**Calculated mean nearest-neighbour distance and surface energy for films that contain indium**

The values of mean nearest-neighbour distance and surface energy below were calculated, not measured. They cover 18 films that contain indium and were obtained with PET-OMAD-S in UPET.

| crystal | crystal structure | film | mean nearest-neighbour distance (Å) | surface energy (J/m²) |
|---|---|---|---|---|
| InB2P3(100) | Imm2 | 5.1 Å | 2.03 | 1.1 |
| ScAlInN3(11-20) | P3m1 | 7.9 Å | 2.07 | 2.2 |
| Sc2AlIn3N6(010) | C2/m | 4.8 Å | 2.10 | 2.0 |
| GaIn2P3(010) | Imm2 | 12.1 Å | 2.43 | 0.7 |
| Ga2InAs3(100) | I-4m2 | 4.2 Å | 2.45 | 0.5 |
| AlGaInAs3(010) | Imm2 | 4.1 Å | 2.45 | 0.6 |
| Al2InAs3(11-20) | P3m1 | 6.2 Å | 2.48 | 0.7 |
| AlGaIn2As4(010) | Cm | 8.4 Å | 2.49 | 0.6 |
| AlGa2In2As5(11-20) | R3m | 8.3 Å | 2.50 | 0.6 |
| In3As2P(010) | Imm2 | 19.0 Å | 2.57 | 0.5 |
| In2SbP(11-20) | R3m | 4.4 Å | 2.58 | 0.4 |
| InCuAg2(11-20) | P3m1 | 6.0 Å | 2.60 | 0.8 |
| GaIn2Sb2As(010) | Imm2 | 13.3 Å | 2.62 | 0.4 |
| In3Ru(001) | P4_2/mnm | 3.6 Å | 2.67 | 1.4 |
| In2SbAs(110) | I-42d | 8.9 Å | 2.68 | 0.5 |
| AlIn2Sb3(100) | I-4m2 | 4.6 Å | 2.71 | 0.4 |
| InAu(110) | P4/mmm | 7.8 Å | 2.89 | 0.5 |
| InBi(100) | P4/nmm | 4.9 Å | 3.21 | 0.4 |

- On the whole, the surface energy drops as the mean nearest-neighbour distance rises.
- In3Ru(001) and Ga2InAs3(100) go against the tendency. The mean nearest-neighbour distance is larger for In3Ru(001), at 2.67 Å against 2.45 Å. Its surface energy is still higher, at 1.4 J/m² against 0.5 J/m².
- With a mean nearest-neighbour distance of 2.67 Å, In3Ru(001) nearly matches In2SbAs(110) at 2.68 Å. The surface energy is 1.4 J/m² for In3Ru(001) but 0.5 J/m² for In2SbAs(110).